The table lists the maximum atomic spin moment and degree of spin polarisation near the Fermi level of 15 crystals that contain titanium, calculated with rSCAN in VASP. The structures had been relaxed beforehand with PBEsol. Mean atomic mass is set by the formula alone and is not a calculated quantity.

<table>
<tr><th>crystal</th><th>mean atomic mass (u)</th><th>max. spin moment of an atom (μB)</th><th>degree of spin polarisation (%)</th></tr>
<tr><td>ScTiAl2O6 (P-3m1)</td><td>24.3</td><td>0.9</td><td>100</td></tr>
<tr><td>TiFeO3 (R3c)</td><td>30.3</td><td>3.7</td><td>100</td></tr>
<tr><td>Ti4CrN5 (Immm)</td><td>31.3</td><td>2.5</td><td>7</td></tr>
<tr><td>TiNbO4 (I-4m2)</td><td>34.1</td><td>0.5</td><td>73</td></tr>
<tr><td>TiNb2O6 (P-3m1)</td><td>36.6</td><td>0.7</td><td>8</td></tr>
<tr><td>Zr2Ti2CrN5 (Immm)</td><td>40.0</td><td>2.9</td><td>4</td></tr>
<tr><td>Ca3TiAs2C (P-6m2)</td><td>47.1</td><td>0.8</td><td>7</td></tr>
<tr><td>TiTaO4 (Cmmm)</td><td>48.8</td><td>0.5</td><td>73</td></tr>
<tr><td>Ti3Co (P4/mmm)</td><td>50.6</td><td>1.1</td><td>4</td></tr>
<tr><td>TiSiSnC (Pmm2)</td><td>51.7</td><td>1.1</td><td>34</td></tr>
<tr><td>HfTiCrN3 (Imm2)</td><td>53.4</td><td>2.7</td><td>23</td></tr>
<tr><td>TiCo (CsCl type)</td><td>53.4</td><td>1.2</td><td>65</td></tr>
<tr><td>Ti3Co3SiGe2 (P-62m)</td><td>54.9</td><td>0.5</td><td>16</td></tr>
<tr><td>TiCo2Sn (Heusler)</td><td>71.1</td><td>1.2</td><td>100</td></tr>
<tr><td>CaTiCd4Sb4 (P2/m)</td><td>102.5</td><td>1.4</td><td>65</td></tr>
</table>

Within this set, maximum atomic spin moment and degree of spin polarisation near the Fermi level appear unrelated. Averaged over the 3 entries that contain chromium, the degree of spin polarisation near the Fermi level is 11 %. For the rest it is 54 %.